For this exercise, 7 crystals of space group I4/mcm were calculated with MACE-MPA-0 in MACE 0.3.16, and the table gives their density and mean nearest-neighbour distance. Unlike the other columns, the mean atomic mass comes straight from the formula and not from the calculations.

```
crystal	density (g/cm³)	mean atomic mass (u)	mean nearest-neighbour distance (Å)
YGaO3	6.049	41.3	2.0413
MgZrO3	4.189	32.7	2.1361
Fe2B	7.514	40.8	2.1475
CuRu2	11.074	88.6	2.3874
TiV4Si3	5.197	42.0	2.4671
Ta2Si	13.328	130.0	2.6105
InP	5.657	72.9	2.7371
```

Crystals with a higher mean atomic mass mostly have a higher density as well. A case that runs against it is TiV4Si3, whose mean atomic mass of 42.0 u exceeds the 40.8 u of Fe2B, while its density of 5.197 g/cm³ is lower than the value for Fe2B, 7.514 g/cm³.

Although the atoms of TiV4Si3 are heavier, it is the less dense of the two. The reason is that they take up more room: 13.414 Å³ per atom against 9.023 Å³ for Fe2B. Of the crystals in the table, Ta2Si has the highest density, 13.328 g/cm³, and MgZrO3 the lowest, 4.189 g/cm³.